### Crystals of space group Pmm2: formation energy and minimum optical phonon frequency

SevenNet 0.13.0 was used with SevenNet-0 for all entries. The table holds formation energy and minimum optical phonon frequency. It covers 15 crystals of space group Pmm2.

```
crystal     formation energy (eV/atom)  min. optical phonon at Γ (cm⁻¹)
TiSnSeO2                       -1.6479                             -121
HfVMo2N4                       -0.7828                             -111
NbSnPb2O6                      -1.7100                              -94
ZrNbPb2O6                      -2.1943                              -76
In4Ni6AuPd                     -0.0783                              -46
TiRuPb2O6                      -1.6554                               14
GaAg6Bi                         0.0698                               19
KLaHf2O6                       -3.3336                               29
Sr2ZrSnO6                      -2.7317                               43
CaMgAsBr                       -1.0871                               44
RuW2MoC4                        0.1356                               54
BaZr2SnO6                      -2.8538                               58
CsLiTa2O6                      -2.6267                               60
PtRhMo2                        -0.3639                               64
Ni3Ir                           0.0149                               94
```

There is no clear trend between the formation energy and the minimum optical phonon frequency. High and low values are mixed. Averages help here. The 8 crystals that contain oxygen reach a mean formation energy of -2.3442 eV/atom. The rest give a mean of -0.2988 eV/atom. The table lists frequencies as negative numbers in some rows. By convention, a negative value marks an imaginary frequency. So the structure is not stable in this form. Keep one limit in mind. The calculations do not show which crystals can be made. Some exist only in theory.